### On the formation energy and volume per atom of crystals of space group P-3m1 that contain selenium

The table below lists the formation energy and volume per atom of 12 crystals of space group P-3m1 that contain selenium, which I calculated with PBEsol in the unnamed plane-wave code. The column with the mean atomic mass needs no calculation, since the formula already fixes it.

```
crystal    formation energy (eV/atom)  mean atomic mass (u)  volume per atom (Å³)
CrNiSe2                       -0.2996                 67.16                 15.51
CrFeSe2                       -0.2152                 66.45                 16.06
MnPt2Se3                      -0.2311                113.67                 19.08
HgPt2Se3                      -0.3761                137.94                 20.71
Hg3SeS2                       -0.0868                124.14                 21.08
PtTeSe                        -0.3905                133.88                 21.82
NaLiSe2                       -0.8158                 46.97                 21.93
MgPb2SeS2                     -0.7956                 96.97                 23.79
HgPb2SeS2                     -0.3700                126.35                 24.58
In2Se3                        -0.4744                 93.31                 25.80
Pb3SeS2                       -0.5529                127.45                 26.58
SnPb2Se3                      -0.5076                128.34                 27.54
```

Of the crystals in the table, Hg3SeS2 has the highest formation energy (-0.0868 eV/atom) and NaLiSe2 the lowest (-0.8158 eV/atom). As a rough rule, the higher the formation energy, the smaller the volume per atom, with some exceptions. I would point to Hg3SeS2 and CrNiSe2 as a case that goes against this. Although Hg3SeS2 has the higher formation energy (-0.0868 eV/atom, compared with -0.2996 eV/atom), its volume per atom (21.08 Å³) is larger than that of CrNiSe2 (15.51 Å³). Here is another case that does not fit. Compared with NaLiSe2, In2Se3 has the higher formation energy, -0.4744 eV/atom against -0.8158 eV/atom, and still its volume per atom is larger: 25.80 Å³ as opposed to 21.93 Å³.